For 10 crystals that contain nitrogen, volume per atom, formation energy and density were calculated with VASP at the rSCAN level, and the results are collected below. Some of these crystals exist only on paper, and calculations like these do not tell whether all of them can be made.

| crystal | volume per atom (Å³) | formation energy (eV/atom) | density (g/cm³) |
|---|---|---|---|
| CrW7N8 (P3m1) | 9.864 | -0.3664 | 15.27 |
| Ta4WN5 (P-6m2) | 10.648 | -1.1324 | 15.25 |
| TaMo2N3 (R32) | 10.319 | -0.7683 | 11.13 |
| NbRuCN (P3m1) | 10.800 | -0.1426 | 8.46 |
| Ge3Sn3N8 (R-3m) | 11.556 | 0.0370 | 7.04 |
| VN (P4/nmm) | 8.642 | -1.2033 | 6.24 |
| AlIn2N3 (P3m1) | 13.801 | -0.5370 | 5.99 |
| AlMoN2 (P3m1) | 11.082 | -0.8164 | 5.65 |
| LaSc6InN8 (C2/m) | 12.547 | -1.7205 | 5.26 |
| ScAlGa2N4 (Pm) | 11.852 | -1.1948 | 4.68 |

For volume per atom, the range runs from 8.642 Å³ for VN up to 13.801 Å³ for AlIn2N3. Crystals with a higher density mostly have a smaller volume per atom, though not in every case.

Against this trend, Ta4WN5 has a higher density than VN (15.25 g/cm³ and 6.24 g/cm³), but its volume per atom of 10.648 Å³ is larger than the 8.642 Å³ of VN. The higher density of Ta4WN5 compared with VN comes from the mean atomic mass, 97.8 u against 32.5 u. That outweighs the larger volume per atom of Ta4WN5, since density is mean atomic mass divided by volume per atom.